Results for crystals of space group I-4m2: effective electron mass, band gap and formation energy

We calculated the effective electron mass, band gap and formation energy of 9 crystals of space group I-4m2 with PBEsol, using CP2K, and collected the results in this table. The mean atomic mass is taken from the formula rather than from the calculations.

| crystal | electron mass (mₑ) | band gap (eV) | mean atomic mass (u) | formation energy (eV/atom) |
|---|---|---|---|---|
| HfGeO4 | 0.505 | 2.8 | 52.5 | -2.57 |
| B8Sb4As3P | 0.299 | 0.7 | 51.8 | 0.26 |
| LaLuV2O8 | 1.098 | 2.9 | 45.3 | -3.02 |
| YTaSiGeO8 | 1.546 | 3.5 | 41.5 | -2.71 |
| LuYV2O8 | 1.069 | 2.9 | 41.1 | -3.06 |
| La2Ti3MnO10 | 0.549 | 0.4 | 39.8 | -3.09 |
| ZrGeO4 | 0.591 | 2.9 | 38.0 | -2.49 |
| HfSi2GeO8 | 0.367 | 1.5 | 36.3 | -2.53 |
| ScAl2N3 | 0.453 | 2.3 | 23.5 | -1.48 |

The largest effective electron mass in the table belongs to YTaSiGeO8, at 1.546 mₑ, and the smallest effective electron mass belongs to B8Sb4As3P, at 0.299 mₑ. On the whole, a larger effective electron mass goes along with a larger band gap in this table. Not every pair fits. The effective electron mass of La2Ti3MnO10 is larger than that of HfSi2GeO8 (0.549 mₑ against 0.367 mₑ), and still the band gap of La2Ti3MnO10 is smaller (0.4 eV against 1.5 eV).